Here we look at 15 gold-doped crystals. For each one, the density of states near the Fermi level, change in volume per atom and distance to the site's neighbours were computed with PBEsol, using VASP, and the results are collected in the table.

```
crystal   crystal structure                                                             defect  DOS within 0.4 eV of the Fermi level (states/eV per atom)  change in volume (%)  mean distance to neighbours (Å)
CoSi2                  R-3m  Au-doped, −1% biaxial strain in the (111) plane, cell of 24 atoms                                                        0.3                  2.40                            2.478
Al                   I4/mmm                                         Au-doped, cell of 36 atoms                                                        0.4                 -0.12                            2.841
CoNi                WC type                                         Au-doped, cell of 36 atoms                                                        1.1                  1.92                            2.532
IrMo3                 Pm-3n                                         Au-doped, cell of 32 atoms                                                        1.1                  0.43                            2.791
In2Pt          antifluorite                                         Au-doped, cell of 24 atoms                                                        0.4                  0.83                            2.818
FeNi6Pt               Fm-3m                                         Au-doped, cell of 32 atoms                                                        1.2                  0.44                            2.535
PtRhW6               P4/mmm                                         Au-doped, cell of 32 atoms                                                        0.8                  0.26                            2.810
Cu2Sb                P4/nmm                                         Au-doped, cell of 24 atoms                                                        0.3                  2.01                            2.764
Al3CuAg                P3m1                                         Au-doped, cell of 45 atoms                                                        0.3                 -0.09                            2.740
Ni                      fcc                                         Au-doped, cell of 27 atoms                                                        1.5                  2.61                            2.523
Zr3Tl                 Pm-3n                                         Au-doped, cell of 32 atoms                                                        0.9                 -0.98                            3.058
AlPtMo6                Pm-3                                         Au-doped, cell of 32 atoms                                                        0.6                  0.33                            2.791
Co2NiS4              spinel                                         Au-doped, cell of 28 atoms                                                        0.5                  3.14                            2.333
CoNi3Si8              Pm-3m                                         Au-doped, cell of 24 atoms                                                        0.3                  4.61                            2.492
Rh                      fcc                                         Au-doped, cell of 27 atoms                                                        1.4                  0.93                            2.718
```

The change in volume per atom and the density of states near the Fermi level do not follow each other in any clear way across these crystals. A mean density of states near the Fermi level of 0.4 states/eV per atom for the 3 crystals that contain aluminium stands against 0.8 states/eV per atom for all the others.